Minimum direct gap and effective hole mass of crystals that contain tellurium

This report covers 9 crystals that contain tellurium. Their minimum direct gap and effective hole mass were obtained from LDA (VWN) calculations carried out with FLEUR. Before these calculations, the structures had already been relaxed with rev-vdW-DF2. The mean atomic mass in the table is not a result of the calculations but follows directly from the formula.

| crystal | structure | mean atomic mass (u) | minimum direct gap (eV) | hole mass (mₑ) |
|---|---|---|---|---|
| ScGe2SbTe5 | P3m1 | 105.55 | 0.44 | 0.1 |
| GeSnTeS | R3m | 87.75 | 0.33 | 0.2 |
| WTe2 | P6_3/mmc | 146.35 | 0.98 | 0.5 |
| Sc4GeTe7 | P-3m1 | 95.47 | 0.96 | 0.4 |
| Ge2TeS | R3m | 76.23 | 0.58 | 0.2 |
| GeSnTeSe | P2_1/m | 99.48 | 0.42 | 0.4 |
| LaTeCl | P6_3mc | 100.65 | 2.24 | 1.5 |
| GeBi4Te7 | P-3m1 | 150.15 | 0.36 | 0.1 |
| Ge4TeSeS2 | Pm | 70.15 | 0.70 | 0.3 |

Crystals with a larger effective hole mass tend to have a larger minimum direct gap as well, though this is not a strict rule. Compare GeSnTeS with ScGe2SbTe5. Although GeSnTeS has a larger effective hole mass (0.2 mₑ versus 0.1 mₑ), its minimum direct gap is smaller (0.33 eV versus 0.44 eV). We see the same kind of deviation for GeSnTeSe relative to Ge2TeS. Its effective hole mass is larger (0.4 mₑ, compared with 0.2 mₑ for Ge2TeS), and still its minimum direct gap is smaller, at 0.42 eV as opposed to 0.58 eV. In the minimum direct gap column the two ends are LaTeCl and GeSnTeS: LaTeCl has the largest minimum direct gap with 2.24 eV, and GeSnTeS the smallest minimum direct gap with 0.33 eV. Calculations of this kind do not tell us whether all of these crystals can actually be made. Some of them exist only on paper.